### Crystals that contain oxygen compared by band gaps

For 10 crystals that contain oxygen, the table gives band gaps as calculated with r2SCAN+rVV10 in VASP. The crystal structures were relaxed beforehand with another method, r2SCAN. The mean atomic mass needs no calculation of the crystal, since the formula fixes it.

```
crystal	band gap (eV)	mean atomic mass (u)
BiSbO4 (Cmmm)	1.3	66
SiGe2SnO8 (Imm2)	2.6	35
Ca2SiO4 (Pnma)	4.6	25
HfTiNbWO8 (Pm)	0.0	53
ZrO2 (P2_1/c)	4.1	41
TiO2 (rutile)	2.2	27
TiBiO3 (R-3c)	0.0	61
W3GeO8 (Pmmm)	0.0	63
Al2O3 (R-3c)	7.1	20
NaV2O5 (Cmcm)	0.4	26
```

- Taking the 3 crystals that contain titanium as one group, their mean band gap is 0.7 eV, against 2.9 eV for the rest.
- On the whole, the crystals with a larger band gap are those with a lower mean atomic mass, with some exceptions.
- Against the trend, the mean atomic mass of BiSbO4 (66 u) is higher than that of HfTiNbWO8 (53 u), even though the band gap of BiSbO4 is larger, 1.3 eV against 0.0 eV.